# Calculated maximum atomic spin moments of crystals that contain selenium

For 7 crystals that contain selenium, the maximum atomic spin moments were calculated with r2SCAN. The calculations were run in the unnamed code, and the results are collected in the table below. The structures were not relaxed at the level used here. They were relaxed beforehand with rVV10. The column of mean atomic masses is derived from the formula, not from the calculations.

```
crystal,mean atomic mass (u),max. spin moment of an atom (μB)
ReMoSe4 (P-6m2),99.67,0.789
Re3WTe6Se2 (P3m1),138.83,0.903
VW3Se2S6 (P3m1),79.40,0.950
VMoSe3S (P3m1),69.31,1.085
TaCrTe2Se2 (P-6m2),107.68,2.777
TaMnTe2Se2 (P-6m2),108.17,3.433
Mn2SbPSe6 (R3),73.64,4.052
```

The maximum atomic spin moment ranges from 0.789 μB for ReMoSe4 to 4.052 μB for Mn2SbPSe6. No clear trend connects the maximum atomic spin moment with the mean atomic mass here. Whether each of these crystals can actually be made is not shown by such calculations. Some are known only on paper.